For 8 point defects in crystals that contain zinc the calculated maximum gap near the Fermi level and maximum atomic spin moment are given below. The calculations used PW91 and were run in SIESTA. Structural relaxation was done beforehand with PBEsol.

| crystal | crystal structure | defect | max. gap near the Fermi level (eV) | max. spin moment of an atom (μB) |
|---|---|---|---|---|
| Zn2AsHO5 | P-1 | Si-doped, cell of 36 atoms | 2.765 | 0.17 |
| Mg5ZnO6 | Cmmm | Cu-doped, cell of 48 atoms | 2.119 | 0.58 |
| MgZn5O6 | R3 | Zn vacancy (site 2 of 3), cell of 23 atoms | 1.515 | 0.39 |
| K6ZnS4 | P6_3mc | 12.5% As | 1.403 | 0.65 |
| K4ZnAs2 | R-3m | K vacancy (10-fold site), cell of 27 atoms | 0.871 | 0.13 |
| ZnGa2O4 | spinel | Au-doped, cell of 28 atoms | 0.830 | 0.48 |
| MgZn3O4 | P3m1 | Cu-doped, cell of 32 atoms | 0.763 | 0.58 |
| ZnSe2 | Pa-3 | I-doped, cell of 24 atoms | 0.212 | 0.47 |

Si-doped Zn2AsHO5 has the largest maximum gap near the Fermi level here, at 2.765 eV, and I-doped ZnSe2 the smallest, at 0.212 eV. Maximum atomic spin moment and maximum gap near the Fermi level do not appear to be connected in any clear way here. The mean maximum gap near the Fermi level is 1.598 eV for the 5 crystals that contain oxygen and 0.829 eV for the rest.